**Calculated formation energy, mean nearest-neighbour distance and density of crystals that contain nickel**

Using PBEsol in VASP, we obtained the formation energy, mean nearest-neighbour distance and density of 17 crystals that contain nickel. The table shows them.

```
crystal,structure,formation energy (eV/atom),mean nearest-neighbour distance (Å),density (g/cm³)
Ni4Ag5Sn3,P3m1,0.0103,2.621,10.030
Ni2RhTe4,C2/m,-0.3038,2.575,8.556
GdMgNi4,F-43m,-0.3848,2.572,8.347
Al6NiPt3Ru2,Cm,-0.8640,2.566,10.390
Al3InNi2,Fmm2,-0.3497,2.505,5.860
Fe3Ni8Ru,C2/m,-0.0125,2.460,9.367
Ti2TaNi2PdGe3,Amm2,-0.6310,2.452,9.333
Mn2GaInNi4,R-3m,-0.1819,2.448,8.825
Co4Ni,Immm,0.0116,2.428,9.438
CaLaNi2S6,Fm-3m,-0.9241,2.423,4.530
LiGaNiCl6,P-31c,-1.0387,2.391,3.457
GaNi6SnP,P-6,-0.4049,2.303,8.717
Co2NiSi6,Cmmm,-0.5702,2.298,5.056
CoNiSi4,C2/m,-0.5586,2.293,5.035
Sc3NiC4,Immm,-0.5144,1.864,4.604
LuNiBC,P4/nmm,-0.5885,1.844,9.540
NiCN2,P6_3/mmc,0.2137,1.439,4.550
```

In this table, density and formation energy show no clear relation. The formation energy ranges from −1.0387 eV/atom for LiGaNiCl6 to 0.2137 eV/atom for NiCN2. Ti2TaNi2PdGe3 and Co4Ni have nearly the same density, 9.333 g/cm³ and 9.438 g/cm³. Their formation energies differ clearly: −0.6310 eV/atom and 0.0116 eV/atom. Calculations of this kind cannot confirm that each crystal can be made. Some of them exist only on paper.